### Table of substitution energy and distance to the site's neighbours for point defects in crystals that contain oxygen

This entry gives the calculated substitution energy and distance to the site's neighbours for 10 point defects in crystals that contain oxygen, obtained with vdW-DF-cx in SIESTA.

| crystal | crystal structure | defect | substitution energy (eV) | mean distance to neighbours (Å) |
|---|---|---|---|---|
| ScGaCu2O4 | P-3m1 | Ti-doped, cell of 32 atoms | -2.4 | 2.051 |
| MgRh2O4 | spinel | Ir-doped, cell of 28 atoms | 0.9 | 2.067 |
| Ca3SnO | Pm-3m | Ge-doped, cell of 40 atoms | 0.3 | 3.347 |
| La2O3 | Ia-3 | Y-doped, cell of 40 atoms | -0.3 | 2.320 |
| Hf3SnO8 | Immm | Al-doped, cell of 24 atoms | 4.7 | 1.984 |
| LiO8 | C2/m | N-doped, cell of 36 atoms | 0.1 | 1.175 |
| Ir3WO8 | Cmmm | P-doped, cell of 24 atoms | 2.3 | 2.118 |
| LiInO | P4/mmm | F-doped, cell of 24 atoms | -2.0 | 2.283 |
| TaIrO4 | Pmn2_1 | Ti-doped, cell of 24 atoms | -1.6 | 2.011 |
| IrO2 | P4_2/mnm | Ca-doped, cell of 24 atoms | -3.4 | 2.156 |

The table places Ge-doped Ca3SnO at the top in distance to the site's neighbours with 3.347 Å and N-doped LiO8 at the bottom with 1.175 Å. Knowing the distance to the site's neighbours of a crystal here says little about its substitution energy. A similar distance to the site's neighbours does not mean a similar substitution energy: P-doped Ir3WO8 has 2.118 Å and 2.3 eV, Ca-doped IrO2 has 2.156 Å and -3.4 eV.

The defects considered are neutral. Their energies take the pure elements as the reservoir for exchanged atoms.